# Gap between filled and empty levels, distance to the site's neighbours, maximum atomic spin moment and change in volume per atom for a set of point defects in crystals that contain hafnium

Below are 8 point defects in crystals that contain hafnium with their gap between filled and empty levels, distance to the site's neighbours, maximum atomic spin moment and change in volume per atom, all computed with PBEsol using the unnamed plane-wave code.

| crystal | crystal structure | defect | gap between filled and empty levels (eV) | mean distance to neighbours (Å) | max. spin moment of an atom (μB) | change in volume (%) |
|---|---|---|---|---|---|---|
| HfTiO4 | P2/c | 16.7% Bi | 0.14 | 2.180 | 0.115 | 3.75 |
| HfO2 | Pbca | P-doped, cell of 48 atoms | 0.47 | 2.459 | 0.303 | 2.93 |
| ZrHfO4 | I-4m2 | Sc-doped, cell of 30 atoms | 0.00 | 2.099 | 0.086 | -0.01 |
| Zr2HfTiO8 | C222 | 25% V | 0.23 | 1.960 | 0.706 | -2.83 |
| La2MgHfO6 | P2_1/c | 8.33% N | 0.27 | 2.315 | 0.621 | 0.93 |
| HfSiO4 | I4_1/amd | 12.5% V | 0.73 | 2.102 | 0.902 | -1.40 |
| HfGeO4 | F-43m | In-doped, cell of 24 atoms | 0.00 | 2.040 | 0.155 | -7.35 |
| HfTiPb2O6 | Pmm2 | Fe-doped, cell of 40 atoms | 0.95 | 1.938 | 2.689 | -0.56 |

On the whole, the gap between filled and empty levels is larger for crystals whose maximum atomic spin moment is larger. An exception: Zr2HfTiO8 with 25% V has a larger maximum atomic spin moment than P-doped HfO2 (0.706 μB against 0.303 μB), yet its gap between filled and empty levels is smaller (0.23 eV against 0.47 eV).